## A table of crystals that contain titanium with their Poisson's ratio and elastic constant C44

We calculated the Poisson's ratio and elastic constant C44 of 10 crystals that contain titanium with MACE-MPA-0 in MACE, and the table collects the results.

```
crystal      structure  Poisson's ratio  C44 (GPa)
LaTiSi          I4_1md            0.355      27.63
TiAg3       Cu3Au type            0.391      37.12
TiNb3N4          Pm-3m            0.369      39.17
TiNb2N3          P-6m2            0.317      82.34
ZrTi2Si2        I4/mmm            0.356      84.55
TiZn3       Cu3Au type            0.274      88.12
Ba3TiSn2O9      P4/mmm            0.243      88.28
TiNiGe           P-62m            0.295     105.76
HfTiC2          P4/mmm            0.191     173.82
Ti3TaC4          Pm-3m            0.205     195.44
```

A higher Poisson's ratio tends to go with a lower elastic constant C44 in this table. TiNb3N4 and LaTiSi go against this tendency: TiNb3N4 has the higher Poisson's ratio (0.369 against 0.355), yet its elastic constant C44, 39.17 GPa, is higher than that of LaTiSi, 27.63 GPa. The Poisson's ratio ranges from 0.191 for HfTiC2 to 0.391 for TiAg3.